This table holds density and elastic constant C12 of 14 crystals of three elements. Each value is a rev-vdW-DF2 result from VASP.

```
crystal            density (g/cm³)  C12 (GPa)
ReSeS (R3m)                    8.8          9
ReSeS (P-3m1)                  8.9         11
BiSbSe3 (R3m)                  6.7         24
Zr2SeS3 (P-3m1)                4.3         25
SnSeS (P-3m1)                  5.2         31
NbWTe4 (P-6m2)                 8.4         34
TiTaS4 (P-3m1)                 5.2         34
TaPtSe4 (P-3m1)                8.6         38
CrMoSe4 (P-6m2)                6.5         44
CrMoS4 (P-6m2)                 4.5         53
TaCrS4 (P-6m2)                 5.6         62
Zn3H4O5 (P-3m1)                4.5         82
PtTeO (P3m1)                  11.3         96
LiPd2Sn (Heusler)              9.0        113
```

Of all entries, LiPd2Sn shows the highest elastic constant C12 (113 GPa) and ReSeS (R3m) the lowest (9 GPa). Sorting by density does not bring out any clear order in elastic constant C12.